## Table of maximum atomic spin moment, volume per atom and band gap for crystals that contain fluorine

13 crystals that contain fluorine with their maximum atomic spin moment, volume per atom and band gap, calculated with PBE+U in SIESTA 5.4.2. Unlike the other columns, mean atomic mass follows directly from the formula.

| crystal | max. spin moment of an atom (μB) | volume per atom (Å³) | mean atomic mass (u) | band gap (eV) |
|---|---|---|---|---|
| NbCrF6 (I4/mmm) | 3.748 | 17.97 | 32.4 | 0.22 |
| CsRbMnHgF6 (P4_2/mmc) | 4.685 | 18.03 | 58.8 | 1.35 |
| LiCoF4 (I4_1/amd) | 3.192 | 12.50 | 23.6 | 1.82 |
| LiCrF4 (I4_1/amd) | 2.895 | 11.48 | 22.5 | 1.84 |
| VF2 (rutile) | 2.790 | 13.28 | 29.6 | 1.97 |
| KNaCoF4 (I4mm) | 2.740 | 15.18 | 28.1 | 3.12 |
| CsNaMnF6 (F-43m) | 2.930 | 17.74 | 36.1 | 3.22 |
| LiTl2FeF6 (P-3m1) | 4.263 | 16.29 | 58.6 | 3.25 |
| CsKMnF6 (F-43m) | 2.931 | 18.58 | 37.9 | 3.31 |
| CsRbMnF6 (F-43m) | 2.932 | 19.29 | 43.0 | 3.33 |
| K2LiFeF6 (P-3m1) | 4.258 | 14.98 | 25.5 | 3.51 |
| Cs2LiFeF6 (P-3m1) | 4.268 | 18.02 | 44.3 | 3.62 |
| MnF2 (rutile) | 4.704 | 13.45 | 31.0 | 3.69 |

CsRbMnF6 tops the table in volume per atom with 19.29 Å³, and LiCrF4 comes last with 11.48 Å³. Volume per atom and mean atomic mass tend to rise together in this table. For CsKMnF6 the volume per atom is larger than for LiTl2FeF6 (18.58 Å³, 16.29 Å³), but the mean atomic mass is lower (37.9 u, 58.6 u). Averaged over the 5 crystals that contain caesium, volume per atom is 18.33 Å³. The remaining crystals average 14.39 Å³.